We calculate band gaps for 6 crystals that contain fluorine with HSE06@PBE, running GPAW 26.7.0, and list the results below. The structures come from an earlier relaxation with PBEsol, a different method from the one used here. The mean atomic mass is not a calculated result. It follows directly from the formula.

```
crystal,structure,mean atomic mass (u),band gap (eV)
Li2ZrF6,P-31m,24.3,9.522
CsF,CsCl type,76.0,8.228
BaClF,P4/nmm,63.9,6.814
Ba4I3ClF4,I4mm,86.8,5.126
BaIF,P4/nmm,94.4,4.823
Li4AgF5,C2/m,23.1,4.736
```

The mean atomic mass and the band gap vary here without any clear connection.